**Results for films with (010) faces that contain sulfur: minimum direct gap, ionisation energy and electron affinity**

My calculations with LDA in CP2K 2026.2 gave the minimum direct gap, ionisation energy and electron affinity of the 12 films with (010) faces that contain sulfur shown in the table. Before these calculations, I had relaxed the crystal structures with PBE.

```
crystal,crystal structure,film,minimum direct gap (eV),ionisation energy (eV),electron affinity (eV)
Na2Bi2TeS3(010),Cm,6.3 Å,0.383,4.8,4.4
Cs2Rb2Se3S3(010),Cm,15.9 Å,0.847,4.4,3.6
CuAsS(010),Pnma,5.7 Å,0.875,5.1,4.2
Ge5Te4S(010),Cm,8.3 Å,0.910,5.0,4.2
Ge5Te3SeS(010),Cm,8.2 Å,0.933,5.1,4.2
ZnCd3Se2S2(010),Cm,10.4 Å,1.299,5.9,4.6
BiSbTe2S(010),C2/m,4.2 Å,1.335,5.3,4.0
Na2S(010),Pnma,4.3 Å,1.599,3.4,1.9
In2Te2S(010),Cm,4.3 Å,1.616,5.5,4.0
GaCuSeS(010),Cc,3.9 Å,1.994,5.8,3.9
Cd3TeSeS(010),Cm,4.4 Å,2.004,5.9,3.9
Zn4TeSeS2(010),Cm,4.0 Å,2.614,5.9,3.3
```

In general I found that a larger minimum direct gap goes together with a higher ionisation energy, but not in every case. An example that breaks the pattern is Na2S(010) compared with CuAsS(010). Its minimum direct gap (1.599 eV) is larger than that of CuAsS(010) (0.875 eV), and still its ionisation energy (3.4 eV) is lower than the 5.1 eV of CuAsS(010). A further exception in my data is In2Te2S(010) compared with ZnCd3Se2S2(010). Although the minimum direct gap of In2Te2S(010) is larger (1.616 eV, against 1.299 eV for ZnCd3Se2S2(010)), its ionisation energy is lower, at 5.5 eV compared with 5.9 eV.